# Crystals of space group P4/mmm: density and lattice parameter a

Here we have 7 crystals of space group P4/mmm, and the table gives their density and lattice parameter a as we calculate them with PBEsol+U in SIESTA 5.4.2.

```
crystal,density (g/cm³),a (Å)
LaTi2AgO6,6.165,3.8754
BaSrTi2O6,5.562,5.6060
BaCaTi2O6,5.038,3.9364
BaTiSO2,5.129,4.1039
CaTi2SnO6,4.914,3.8955
Ba2HfTiO6,7.282,4.0924
Ba2TiSnO6,6.579,4.0852
```

In this table, density and lattice parameter a don't track each other in any clear way.